## Crystals of space group Pm that contain carbon: lattice parameter b, density of states near the Fermi level and density

For 6 crystals of space group Pm that contain carbon, lattice parameter b, density of states near the Fermi level and density were calculated with PBE, using the unnamed plane-wave code.

```
crystal     b (Å)  DOS within 0.2 eV of the Fermi level (states/eV per atom)  density (g/cm³)
Ta2NbCN2    2.935                                                       0.23            11.61
Si3Ge2SnC2  3.061                                                       0.26             4.75
HfSi3Ge2C2  3.069                                                       0.27             5.87
Si3Ge2PbC2  3.096                                                       0.30             5.62
TiTa2CN2    2.915                                                       0.37            10.89
ZrTa2CN2    2.994                                                       0.44            10.99
```

Lattice parameter b ranges from 2.915 Å for TiTa2CN2 to 3.096 Å for Si3Ge2PbC2. The lattice parameter b and the density tend to move in opposite directions: a larger lattice parameter b mostly comes with a lower density.

Compare Ta2NbCN2 and TiTa2CN2: the lattice parameter b is larger for Ta2NbCN2 (2.935 Å, against 2.915 Å), but the density is higher (11.61 g/cm³, against 10.89 g/cm³). Averaged over the 3 crystals that contain germanium, the lattice parameter b is 3.075 Å. The remaining crystals average 2.948 Å.